# Computed shear modulus and bulk modulus across crystals that contain tin

We report the shear modulus and bulk modulus of 7 crystals that contain tin. The values were obtained from MACE-MPA-0 calculations in MACE 0.3.16.

| crystal | shear modulus (GPa) | bulk modulus (GPa) |
|---|---|---|
| HfSiGeSnO8 (Pmmm) | 105.41 | 197.55 |
| SiSnC2 (P-4m2) | 84.54 | 151.51 |
| Ba2TaSnO6 (Fm-3m) | 62.07 | 91.02 |
| Si7Ge7SnC (R3m) | 31.87 | 64.85 |
| Cu4AgSn (C2) | 27.77 | 109.21 |
| MgCd2SnO4 (Pmm2) | 14.08 | 52.03 |
| Zr2HfSnTe8 (P2/m) | 7.75 | 10.17 |

There is a tendency for the bulk modulus to be higher where the shear modulus is higher. A departure from this pattern appears for Ba2TaSnO6 and Cu4AgSn. The shear modulus is higher for Ba2TaSnO6 (62.07 GPa) than for Cu4AgSn (27.77 GPa), yet the bulk modulus is lower for Ba2TaSnO6 (91.02 GPa) than for Cu4AgSn (109.21 GPa). Across the table, the shear modulus spans from 7.75 GPa for Zr2HfSnTe8 up to 105.41 GPa for HfSiGeSnO8.